Computed elastic constant C33 and band gap for crystals of three elements

What follows are the calculated elastic constant C33 and band gap of 8 crystals of three elements. The method was PBE, and the program was GPAW.

| crystal | structure | C33 (GPa) | band gap (eV) |
|---|---|---|---|
| PbAs2O6 | P-31m | 137.08 | 2.1 |
| HfSiC2 | R3m | 360.59 | 1.3 |
| Sr4As2O | I4/mmm | 87.69 | 1.2 |
| AlIn4P5 | I-4 | 94.03 | 0.9 |
| ZnHgS2 | P3m1 | 115.01 | 0.4 |
| Ge3TeS2 | P-3m1 | 97.74 | 0.2 |
| TiMoGe2 | P-6m2 | 263.04 | 0.0 |
| Hf2SiC | P4/mmm | 359.07 | 0.0 |

The elastic constant C33 is highest for HfSiC2 (360.59 GPa) and lowest for Sr4As2O (87.69 GPa). For this set of crystals, the elastic constant C33 does not track the band gap.